# Comparing minimum direct gaps across crystals that contain carbon

Here we have calculated the minimum direct gaps for 9 crystals that contain carbon, using revPBE as the method and VASP 6.6.1 as the program, and collected the results in a table. The structures used here were not relaxed with the same method but had been relaxed beforehand with PBEsol. The mean atomic mass in the table is not a result of the calculations. It follows directly from the chemical formula.

| crystal | structure | mean atomic mass (u) | minimum direct gap (eV) |
|---|---|---|---|
| HfSi3C4 | P3m1 | 39 | 1.3 |
| ZrSiC2 | R3m | 36 | 1.1 |
| ZrSi3C4 | P3m1 | 28 | 1.2 |
| TiSi3C4 | P3m1 | 23 | 1.5 |
| AlCuC2O6 | R-3 | 21 | 1.4 |
| SiC | P6_3mc | 20 | 2.9 |
| SiC | R3m | 20 | 1.9 |
| SiC | P3m1 | 20 | 2.9 |
| Si2C3 | R3m | 18 | 1.7 |

The series TiSi3C4 1.5 eV, ZrSi3C4 1.2 eV, HfSi3C4 1.3 eV replaces one element by the next one down its group, but the minimum direct gap does not change in one direction throughout. As a rule of thumb for this table, a larger minimum direct gap mostly comes with a lower mean atomic mass, even if not every pair of crystals follows it. An exception can be found in SiC (P6_3mc) and Si2C3. With 2.9 eV, SiC (P6_3mc) has a larger minimum direct gap than Si2C3 with 1.7 eV, yet its mean atomic mass (20 u) is higher than the mean atomic mass of Si2C3 (18 u).